### Calculated bulk modulus, formation energy and density of crystals that contain carbon

Calculated values (PET-OMat-S, UPET 0.3.1) of the bulk modulus, formation energy and density are listed for 14 crystals that contain carbon.

```
crystal      structure  bulk modulus (GPa)  formation energy (eV/atom)  density (g/cm³)
Hf3CN2            C2/m                 248                       -1.59             13.3
HfTi3CN3          Amm2                 253                       -1.58              7.5
Ta2NbCN2          Ima2                 291                       -0.89             11.6
Nb4V2C3N3         C2/m                 269                       -0.72              7.2
MgZr4AlC2        P-6m2                  96                       -0.60              5.0
CaBe2CS           P3m1                  93                       -0.55              2.6
Ta5MoC6           C2/m                 316                       -0.52             13.4
TiTaWC3           I4mm                 317                       -0.49             11.6
Ta3Nb3P5C          R32                 145                       -0.41              7.4
NbWMoC3          P-6m2                 328                       -0.21             10.4
Cd2Fe3Co3C2       P4mm                 175                        0.11              8.6
W6C5              C2/m                 349                        0.13             15.9
Si3Ge2C           P3m1                  89                        0.32              3.8
KIn2SbC           P4mm                  24                        0.50              4.7
```

Crystals with a higher bulk modulus mostly have a higher density as well. An exception: the bulk modulus of Nb4V2C3N3 is higher than that of Cd2Fe3Co3C2 (269 GPa against 175 GPa), but its density is lower (7.2 g/cm³ against 8.6 g/cm³). A further counterexample is NbWMoC3 compared with Hf3CN2. Its bulk modulus is higher (328 GPa against 248 GPa), and its density is nevertheless lower (10.4 g/cm³ against 13.3 g/cm³). The 3 crystals that contain tungsten have a mean bulk modulus of 331 GPa, the others one of 182 GPa. Bulk modulus: maximum 349 GPa (W6C5), minimum 24 GPa (KIn2SbC). The calculations say nothing about whether every one of these crystals can be made. Some have only been described on paper.